### A table of formation energy, mean nearest-neighbour distance and density for crystals of three elements

For this part of the report we calculated the formation energy, mean nearest-neighbour distance and density of 9 crystals of three elements using SevenNet-0+D3(BJ) in SevenNet 0.13.0, and the results are collected in the table.

| crystal | structure | formation energy (eV/atom) | mean nearest-neighbour distance (Å) | density (g/cm³) |
|---|---|---|---|---|
| HfSi6C7 | R3m | -0.2692 | 1.89 | 4.67 |
| SrInAs | P3m1 | -0.6929 | 2.91 | 5.29 |
| WMoS4 | P-6m2 | -1.0295 | 2.41 | 6.58 |
| Ge3CO8 | C2 | -1.5007 | 1.61 | 4.01 |
| MgCd2Cl6 | P-31m | -1.5082 | 2.55 | 3.45 |
| AlHO2 | Cmc2_1 | -2.4078 | 1.45 | 3.14 |
| HfSnO4 | P2_1/m | -2.6382 | 2.05 | 8.54 |
| Sr2OF2 | Cmmm | -3.2890 | 2.47 | 4.43 |
| LaScO3 | I4/mcm | -3.6221 | 2.15 | 5.86 |

The mean nearest-neighbour distance ranges from 1.45 Å for AlHO2 up to 2.91 Å for SrInAs. The mean nearest-neighbour distance and the density do not seem to be connected in any clear way here.